# Computed formation energy and mean nearest-neighbour distance for crystals that contain niobium

For 15 crystals that contain niobium, we calculated formation energy and mean nearest-neighbour distance with r2SCAN in VASP. The results are in the table.

```
crystal	structure	formation energy (eV/atom)	mean nearest-neighbour distance (Å)
Nb3Ga	Cu3Au type	-0.18	2.8940
NbMo	Imm2	-0.11	2.7483
NbW2	CdI2 type	0.40	2.7270
Nb3Sb	Pm-3n	-0.36	2.7169
TiNbAl2Ru4	R-3m	-0.81	2.6244
Ta2NbSi6	C222	-0.48	2.5682
TiNbSi4	P2_1/m	-0.47	2.4986
HfNb3Al2C2	P3m1	-0.68	2.3657
Nb8C5	R-3m	-0.64	2.1862
NaNbSnBiO6	F-43m	-1.74	2.1848
Ta4NbW3C4	Pm	-0.46	2.1507
Ta4NbVN6	P3	-1.33	2.0711
Ta2Nb3VN6	P3	-1.32	2.0677
NbVMo2O8	P2/m	-2.37	1.9585
MgNbVO6	Cm	-2.82	1.8103
```

In most cases, the crystal with the higher formation energy also has the larger mean nearest-neighbour distance. Ta4NbW3C4 is an exception. Its formation energy is higher than that of TiNbAl2Ru4 (−0.46 eV/atom against −0.81 eV/atom), but its mean nearest-neighbour distance is smaller (2.1507 Å against 2.6244 Å). Of all crystals here, Nb3Ga has the largest mean nearest-neighbour distance (2.8940 Å) and MgNbVO6 the smallest mean nearest-neighbour distance (1.8103 Å).